We consider here 9 crystals that contain yttrium, whose volume per atom, density and band gap were computed with PBE+D3(BJ) in GPAW 26.7.0 and are listed in the table that follows. The mean atomic mass is not a result of the calculations but follows directly from the chemical formula.

\begin{tabular}{lrrrrr}
\hline
crystal & structure & volume per atom (Å³) & density (g/cm³) & band gap (eV) & mean atomic mass (u) \\
\hline
LaYC2I2 & Cm & 25.720 & 5.4 & 0.00 & 84 \\
Y4TeSeO4 & C2/m & 17.983 & 5.8 & 1.45 & 63 \\
YTaBr8 & P2 & 32.505 & 4.6 & 1.40 & 91 \\
YSbTe4 & P-6m2 & 31.737 & 6.3 & 0.00 & 120 \\
YTaBr4Cl4 & P2 & 30.361 & 4.0 & 1.33 & 73 \\
YTaBr3Cl5 & P1 & 29.798 & 3.8 & 1.38 & 69 \\
Y2SeS2 & P-3m1 & 31.937 & 3.3 & 1.48 & 64 \\
Y5AsTe3Se3 & P3m1 & 28.068 & 5.6 & 0.00 & 95 \\
YF3 & Immm & 14.851 & 4.1 & 7.24 & 36 \\
\hline
\end{tabular}

A higher mean atomic mass tends to go with a smaller band gap in this table. The tendency does not hold for YTaBr8 and YTaBr4Cl4. Although the mean atomic mass of YTaBr8 is higher (91 u as against 73 u), its band gap of 1.40 eV is larger than the 1.33 eV of YTaBr4Cl4.

With PBE+D3(BJ), calculated band gaps tend to fall below the measured values.